**Maximum atomic spin moment and density of states near the Fermi level for point defects in crystals that contain iron**

We calculated maximum atomic spin moment and density of states near the Fermi level for 9 point defects in crystals that contain iron. The method was PBEsol. The program was FLEUR MaX-R8.1. The results are listed below. The structures used here come from an earlier relaxation with PBE.

| crystal | crystal structure | defect | max. spin moment of an atom (μB) | DOS within 0.4 eV of the Fermi level (states/eV per atom) |
|---|---|---|---|---|
| FeCoNiPt | Pmmm | 25% Au, −1% biaxial strain in the (001) plane | 2.92 | 0.826 |
| Fe8CN | Fm-3m | 12.5% Ni | 2.94 | 0.910 |
| FeNi | P4mm | 25% Al | 2.71 | 0.842 |
| Fe3Co | P4/mmm | 25% Pd | 2.72 | 0.716 |
| Al3FeCo4 | Im-3m | Pt-doped, cell of 32 atoms | 2.70 | 0.585 |
| Fe3CoB4 | Pm | 25% P | 0.72 | 0.728 |
| Fe2Ni2PdPt3 | Cmmm | 16.7% Au | 3.21 | 0.964 |
| FeNi3 | Cu3Au type | Co-doped, cell of 32 atoms | 2.93 | 0.956 |
| FeCoMo4B4 | P4/m | 25% Ga | 1.92 | 0.704 |

- The densities of states near the Fermi level mostly follow the maximum atomic spin moments. A crystal with a larger maximum atomic spin moment usually has a higher density of states near the Fermi level.
- Pt-doped Al3FeCo4 and Fe3CoB4 with 25% P are one exception to this. The maximum atomic spin moment of Pt-doped Al3FeCo4 is larger (2.70 μB against 0.72 μB). Its density of states near the Fermi level is lower (0.585 states/eV per atom against 0.728 states/eV per atom).
- FeNi with 25% Al and Pt-doped Al3FeCo4 have nearly the same maximum atomic spin moment, 2.71 μB and 2.70 μB. Their densities of states near the Fermi level differ clearly, at 0.842 states/eV per atom and 0.585 states/eV per atom.